# Results for point defects in crystals that contain nickel: defect formation energy and density of states near the Fermi level

Below are defect formation energy and density of states near the Fermi level for 15 point defects in crystals that contain nickel. All numbers come from our own PBEsol calculations in Quantum ESPRESSO 7.5.

| crystal | crystal structure | defect | defect formation energy (eV) | DOS within 0.4 eV of the Fermi level (states/eV per atom) |
|---|---|---|---|---|
| In2Ni | antifluorite | H interstitial, cell of 25 atoms | 0.30 | 0.43 |
| FeNiPt2 | P4/mmm | Ni vacancy, cell of 31 atoms | 1.60 | 0.90 |
| NiTeSe | P3m1 | Se-on-Te antisite, cell of 27 atoms | -0.12 | 0.48 |
| Ni2HN | P-4m2 | N vacancy, cell of 31 atoms | 0.72 | 0.44 |
| CoNiPt | P3m1 | Co-on-Pt antisite, cell of 27 atoms | -0.03 | 1.16 |
| NiPt | P4/mmm | Pt-on-Ni antisite, cell of 32 atoms | 0.13 | 1.41 |
| TiNi4Mo | F-43m | Ti vacancy, cell of 23 atoms | 3.52 | 1.44 |
| NiCuSe2 | P3m1 | Ni vacancy (next to 3 Ni and 3 Se), cell of 35 atoms | 0.58 | 0.56 |
| Ta2CoNiSi2 | R3m | Ni-on-Si antisite (next to 3 Co and 1 Ni), cell of 24 atoms | 0.36 | 0.15 |
| ZrZnNi4 | F-43m | Ni-on-Zr antisite, cell of 24 atoms | 3.33 | 0.89 |
| Ni2AsP | P-6m2 | P vacancy, cell of 35 atoms | 0.79 | 0.48 |
| ZnNi2Ge | Heusler | Ge vacancy, cell of 31 atoms | 1.71 | 0.52 |
| Ni2RuSi6 | Immm | Si-on-Ni antisite, cell of 36 atoms | 2.35 | 0.23 |
| NiCuPt | half-Heusler | Ni vacancy, cell of 23 atoms | 0.84 | 1.28 |
| CoNi3Si8 | Cmmm | Si interstitial, cell of 25 atoms | 4.29 | 0.30 |

We find no clear link between the density of states near the Fermi level and the defect formation energy for these crystals. The Si interstitial in CoNi3Si8 has the highest defect formation energy in the table, at 4.29 eV, and the Se-on-Te antisite in NiTeSe the lowest, at -0.12 eV. Each defect is neutral, and its energy counts atoms exchanged with the pure elements.